Crystals of space group I4/mmm that contain oxygen: mean nearest-neighbour distance, minimum optical phonon frequency and band gap

Listed here are 6 crystals of space group I4/mmm that contain oxygen together with their mean nearest-neighbour distance, minimum optical phonon frequency and band gap. The values come from PBEsol calculations run in VASP 6.6.1.

```
crystal	mean nearest-neighbour distance (Å)	min. optical phonon at Γ (cm⁻¹)	band gap (eV)
Mg6HgO7	2.084	-133.7	0.000
Gd2SeO2	2.447	64.4	1.879
Gd2SO2	2.423	65.6	2.240
Pb3SeO2	2.528	-181.0	0.000
Gd2TeO2	2.490	69.8	1.115
Sb2SeO2	2.427	-50.4	0.000
```

In the series Gd2SO2 2.240 eV, Gd2SeO2 1.879 eV, Gd2TeO2 1.115 eV, only one element changes, moving down its group, and the band gap falls at each step. In most cases, a crystal whose band gap is larger also has a higher minimum optical phonon frequency.

For Gd2SeO2 and Gd2TeO2, the relation is reversed. The band gap of Gd2SeO2 is larger (1.879 eV against 1.115 eV), but its minimum optical phonon frequency is lower (64.4 cm⁻¹ against 69.8 cm⁻¹). The 3 crystals that contain gadolinium have a mean band gap of 1.745 eV, while the others have a mean of 0.000 eV.

As is common for PBEsol, the calculated band gaps are likely smaller than measured ones. When reading the phonon frequencies in this table, treat a negative value as an imaginary frequency. It indicates that this form of the structure is not stable.